**Crystals that contain molybdenum compared by density of states near the Fermi level, formation energy and mean nearest-neighbour distance**

The density of states near the Fermi level, formation energy and mean nearest-neighbour distance listed here for 18 crystals that contain molybdenum are calculated values (PBEsol, VASP).

| crystal | structure | DOS within 0.2 eV of the Fermi level (states/eV per atom) | formation energy (eV/atom) | mean nearest-neighbour distance (Å) |
|---|---|---|---|---|
| TiTaMo | Imma | 0.849 | −0.06 | 2.713 |
| Mo3Ge | P6_3/mmc | 0.667 | −0.01 | 2.700 |
| TiMo5 | P2/m | 0.604 | −0.10 | 2.683 |
| HfCrMo2 | P2/m | 0.847 | 0.12 | 2.648 |
| WMoSi3Ge | Amm2 | 0.103 | −0.41 | 2.604 |
| HfMoSi | Fmmm | 0.717 | −0.55 | 2.600 |
| RhMo7 | Amm2 | 0.993 | 0.23 | 2.598 |
| TiNi3Ru3Mo | P4mm | 0.780 | −0.19 | 2.553 |
| Ti2CoMo | P2/m | 0.968 | −0.11 | 2.542 |
| CoRhMo6 | Pm-3 | 1.224 | 0.03 | 2.489 |
| MoSi | P2_13 | 0.667 | −0.43 | 2.427 |
| HfNb2MoN4 | Pmm2 | 0.186 | −1.31 | 2.182 |
| Ta2Mo2CN3 | C2/m | 0.221 | −0.77 | 2.153 |
| HfTi2MoN4 | P3m1 | 0.566 | −1.47 | 2.129 |
| TiNbMoN3 | P3m1 | 0.440 | −1.17 | 2.126 |
| Ba2CoMoO6 | P4/mmm | 0.376 | −2.26 | 2.097 |
| IrMoO5 | Amm2 | 0.266 | −1.37 | 1.883 |
| MoSiO4 | Cmmm | 0.335 | −2.35 | 1.810 |

A higher density of states near the Fermi level generally goes with a higher formation energy here, though not in every case. Not every pair fits. Although the density of states near the Fermi level of HfTi2MoN4 is higher than that of WMoSi3Ge (0.566 states/eV per atom, 0.103 states/eV per atom), its formation energy, −1.47 eV/atom, is lower than the −0.41 eV/atom of WMoSi3Ge. Crystals that contain oxygen (3 in the table) average 0.326 states/eV per atom in density of states near the Fermi level, while the others average 0.655 states/eV per atom.